**Crystals that contain tantalum, calculated formation energy and density of states near the Fermi level**

The table holds formation energy and density of states near the Fermi level for 15 crystals that contain tantalum. The values come from PBEsol calculations run in Quantum ESPRESSO 7.5. The formula alone determines the mean atomic mass given in the table.

```
crystal,structure,formation energy (eV/atom),mean atomic mass (u),DOS within 0.2 eV of the Fermi level (states/eV per atom)
BaTaO3,cubic perovskite,-2.99,73,0.2
Ta4N5,I4/m,-1.29,88,0.2
ScTaC2,R-3m,-0.76,62,0.1
Ta2W3C2N3,P3m1,-0.71,98,0.2
TaWMo3N5,P3m1,-0.65,72,0.4
HfTaNiSi2,I-4m2,-0.42,95,0.9
Ta3Ru3P2,Pm,-0.36,114,0.4
Ta2NbW2C5,R-3m,-0.34,88,0.3
TaGaP,P-62m,-0.26,94,0.5
TaRuCN,P3m1,-0.21,77,0.6
Ta4Co4NiRu,P4/mmm,-0.13,112,1.1
TaNbCo2Ru2,Imm2,-0.13,99,1.3
Ta2CuRu,P4mm,-0.11,132,0.5
Ta3W5,Pmmm,-0.09,183,0.5
TaGeSnC,P3m1,0.36,96,0.6
```

Formation energy ranges from -2.99 eV/atom for BaTaO3 to 0.36 eV/atom for TaGeSnC. Formation energy and density of states near the Fermi level tend to rise together in this table. The tendency fails for Ta2CuRu and HfTaNiSi2. Although Ta2CuRu has the higher formation energy (-0.11 eV/atom against -0.42 eV/atom), its density of states near the Fermi level is lower (0.5 states/eV per atom against 0.9 states/eV per atom).